The surface energy, work function and density of states near the Fermi level of films with (11-20) faces that contain titanium

This table gives the surface energy, work function and density of states near the Fermi level for 10 films with (11-20) faces that contain titanium. The values come from calculations with PBEsol, done in VASP 6.6.1.

| crystal | crystal structure | film | surface energy (J/m²) | work function (eV) | DOS within 0.2 eV of the Fermi level (states/eV per atom) |
|---|---|---|---|---|---|
| Ti(11-20) | P6/mmm | 4.5 Å | 2.1 | 4.0 | 2.22 |
| HfTiSi2(11-20) | R-3m | 3.8 Å | 2.2 | 4.5 | 1.23 |
| Ti2InC(11-20) | P6_3/mmc | 4.7 Å | 2.4 | 3.8 | 0.86 |
| TiNbC(11-20) | P3m1 | 7.6 Å | 3.0 | 3.3 | 0.83 |
| TiSnSe(11-20) | P3m1 | 6.7 Å | 0.8 | 4.3 | 0.80 |
| TiN(11-20) | WC type | 5.7 Å | 2.6 | 4.0 | 0.64 |
| TiAl2W3C2(11-20) | P3m1 | 7.5 Å | 2.8 | 4.1 | 0.62 |
| ZrTiVN3(11-20) | P3m1 | 7.6 Å | 2.6 | 3.2 | 0.59 |
| TiTaCN(11-20) | R3m | 7.7 Å | 3.3 | 3.7 | 0.44 |
| Ti2S2O(11-20) | P-6m2 | 10.0 Å | 0.9 | 4.5 | 0.32 |

At the top of the range in surface energy stands TiTaCN(11-20), with 3.3 J/m². At the bottom stands TiSnSe(11-20), with 0.8 J/m². Crystals with a higher surface energy mostly have a smaller work function. There are exceptions. The tendency fails for TiAl2W3C2(11-20) and Ti2InC(11-20). Of the two, TiAl2W3C2(11-20) has the higher surface energy, with 2.8 J/m² against 2.4 J/m². But the work function of TiAl2W3C2(11-20) is larger: 4.1 eV against 3.8 eV. Among the crystals, 4 contain carbon. Their mean surface energy is 2.9 J/m², against 1.9 J/m² for the rest.